For 18 crystals that contain sulfur, the densities of states near the Fermi level were calculated with optB88-vdW using SIESTA. The results are tabulated below. All structures were taken from prior relaxations with PBE+D3(BJ). The mean atomic mass in the table was not a calculated result but followed from the formula.

| crystal | structure | DOS within 0.2 eV of the Fermi level (states/eV per atom) | mean atomic mass (u) |
|---|---|---|---|
| NaGaSeS | R3m | 1.062 | 51 |
| TaNbSe2S2 | P-6m2 | 0.887 | 83 |
| TaSeS | P6_3mc | 0.824 | 97 |
| VReSe2S2 | P-6m2 | 0.771 | 77 |
| TaS2 | P6_3/mmc | 0.768 | 82 |
| GaAuSeS | R3m | 0.725 | 94 |
| TaS2 | R-3m | 0.495 | 82 |
| NbWSe2S2 | P3m1 | 0.477 | 83 |
| TaSnSe2S2 | P-6m2 | 0.451 | 87 |
| NbMoS4 | P-6m2 | 0.443 | 53 |
| GaCuSeS | P-6m2 | 0.441 | 61 |
| NbSnSeS3 | P3m1 | 0.423 | 64 |
| TaWSeS3 | P3m1 | 0.411 | 90 |
| VPtSe2S2 | C2/m | 0.391 | 78 |
| VMoSe2S2 | P-6m2 | 0.390 | 61 |
| Nb2CS2 | R-3m | 0.298 | 52 |
| Hf2TaSe2S4 | P-3m1 | 0.285 | 92 |
| ZrSnSe2S2 | Pm | 0.182 | 72 |

The density of states near the Fermi level was highest for NaGaSeS, with 1.062 states/eV per atom, and lowest for ZrSnSe2S2, with 0.182 states/eV per atom. Across the entries, the mean atomic mass and the density of states near the Fermi level varied without a clear pattern between them. For the 3 entries that contain gallium, the mean density of states near the Fermi level came to 0.743 states/eV per atom. For the others it came to 0.500 states/eV per atom. With an almost equal mean atomic mass, at 77 u and 78 u, VReSe2S2 and VPtSe2S2 still differed in the density of states near the Fermi level, at 0.771 states/eV per atom and 0.391 states/eV per atom.